The mean nearest-neighbour distance and surface energy shown here were calculated for 16 films that contain copper with UPET at the PET-MAD-S 1.6 level.

\begin{tabular}{lrrrr}
\hline
crystal & crystal structure & film & mean nearest-neighbour distance (Å) & surface energy (J/m²) \\
\hline
KCuS2(100) & Cmcm & 5.4 Å & 2.42 & 0.226 \\
SrCu2As2(101) & I4/mmm & 7.7 Å & 2.53 & 0.735 \\
InCuO2(11-20) & R3m & 7.0 Å & 1.95 & 0.815 \\
CuAgAu2Sn2(100) & Immm & 8.1 Å & 2.70 & 0.821 \\
SrCaCu2Sb2(11-20) & P-3m1 & 6.8 Å & 2.73 & 0.945 \\
CuAgPdSn(100) & Pmn2\_1 & 6.8 Å & 2.73 & 0.952 \\
Cu3Sn(100) & Pmmn & 4.3 Å & 2.58 & 1.049 \\
GaCu2BS4(100) & I-4 & 12.7 Å & 2.04 & 1.079 \\
Al2CuPt(001) & P2\_1 & 9.6 Å & 2.50 & 1.431 \\
Al6CuRu2(100) & C2/m & 16.7 Å & 2.56 & 1.554 \\
Cu5Au(001) & P2/m & 19.3 Å & 2.54 & 1.678 \\
NiCu5(100) & C2/m & 8.2 Å & 2.47 & 1.703 \\
Zr2Cu(110) & I4/mmm & 9.0 Å & 2.75 & 1.871 \\
CuPt(10-10) & R-3m & 3.9 Å & 2.54 & 2.022 \\
ZrTaCu(100) & I4mm & 7.2 Å & 2.69 & 2.252 \\
MnCu(10-10) & R-3m & 5.6 Å & 2.31 & 2.375 \\
\hline
\end{tabular}

Across these crystals, the surface energy varies without a clear dependence on the mean nearest-neighbour distance. MnCu(10-10) has the highest surface energy in the table (2.375 J/m²), and KCuS2(100) has the lowest surface energy (0.226 J/m²). For SrCu2As2(101) the mean nearest-neighbour distance is 2.53 Å, for CuPt(10-10) it is 2.54 Å, almost the same. The surface energy, by contrast, is 0.735 J/m² for SrCu2As2(101) and 2.022 J/m² for CuPt(10-10).